**Cohesive energies for crystals that contain phosphorus**

The values in the table are not measured but calculated: cohesive energies for 15 crystals that contain phosphorus, obtained with Hartree-Fock in VASP. These calculations start from structures that had already been relaxed with r2SCAN. The mean atomic mass is taken from the formula, not computed in the calculations.

| crystal | mean atomic mass (u) | cohesive energy (eV/atom) |
|---|---|---|
| BP (wurtzite) | 20.89 | 3.39 |
| B4AsP3 (Cm) | 26.39 | 3.21 |
| MgP2O6 (C2/m) | 20.25 | 3.08 |
| Mg2PN3 (Cmc2_1) | 20.27 | 2.67 |
| Al3InP4 (Pmm2) | 39.96 | 2.44 |
| Al3InP4 (Amm2) | 39.96 | 2.43 |
| NaPN2 (I-42d) | 20.49 | 2.25 |
| CuPN2 (I-42d) | 30.63 | 2.05 |
| GaP (zinc blende) | 50.35 | 2.04 |
| GaP (wurtzite) | 50.35 | 2.04 |
| AlInAsP (P3m1) | 61.92 | 2.01 |
| AgPN2 (I-42d) | 41.71 | 1.81 |
| InP (zinc blende) | 72.90 | 1.76 |
| Cs2Ca2AsP (P4mm) | 75.31 | 1.64 |
| Na3P (ReO3 type) | 24.99 | 1.05 |

In this set, no crystal has a cohesive energy above that of BP (3.39 eV/atom), and none has one below that of Na3P (1.05 eV/atom). On the whole, the mean atomic mass decreases as the cohesive energy increases. Not every pair follows this. Although GaP (zinc blende) has a higher cohesive energy than Na3P (2.04 eV/atom against 1.05 eV/atom), its mean atomic mass is higher (50.35 u against 24.99 u).